The table lists the formation energy, mean nearest-neighbour distance, Debye temperature and effective electron mass of 17 crystals of space group P-3m1, all calculated with PBEsol in VASP 6.6.1.

```
crystal     formation energy (eV/atom)  mean nearest-neighbour distance (Å)  elastic Debye temperature (K)  electron mass (mₑ)
BaCaLi2As2                      -1.039                                 2.81                          327.8               0.423
Sr2MgS3                         -1.897                                 2.82                          358.3               0.413
Zr2CN4                          -1.217                                 1.73                          385.1               0.795
NaIrS2                          -0.740                                 2.51                          316.1               0.369
Al2GaF9                         -3.251                                 1.81                          662.5               0.563
GaInCu2O4                       -1.248                                 1.90                          381.2               0.457
YGaCu2O4                        -1.806                                 1.90                          359.2               0.441
CsRb2Cl3                        -1.955                                 3.38                          180.0               0.353
KAu3Se2                         -0.350                                 2.64                          107.8               0.277
Li2CuBr3                        -1.167                                 2.67                          223.1               0.295
K2AgBr3                         -1.335                                 3.06                          136.0               0.343
Ca3SeS2                         -2.147                                 2.85                          409.1               0.390
Y3Sc2InN6                       -1.580                                 2.33                          626.5               0.319
Cs2BrCl                         -1.954                                 3.52                          123.4               0.384
CaAg2S2                         -0.900                                 2.63                          292.4               0.150
Ba3HfSn2O9                      -2.722                                 2.24                          492.4               0.289
Na2AgI3                         -1.030                                 3.10                          151.3               0.226
```

- At the top of the range in Debye temperature stands Al2GaF9 with 662.5 K. At the bottom stands KAu3Se2 with 107.8 K.
- Crystals with a larger mean nearest-neighbour distance tend to have a lower Debye temperature.
- Ca3SeS2 and NaIrS2 run against this trend: Ca3SeS2 has the larger mean nearest-neighbour distance (2.85 Å against 2.51 Å), yet its Debye temperature is higher, 409.1 K against 316.1 K.
- Another pair runs against the tendency. Although CsRb2Cl3 shows the larger mean nearest-neighbour distance (3.38 Å, compared with 2.64 Å for KAu3Se2), its Debye temperature of 180.0 K is higher than that of KAu3Se2 (107.8 K).
- A mean Debye temperature of 160.8 K characterizes the 3 crystals that contain bromine, while the remaining crystals average 360.7 K.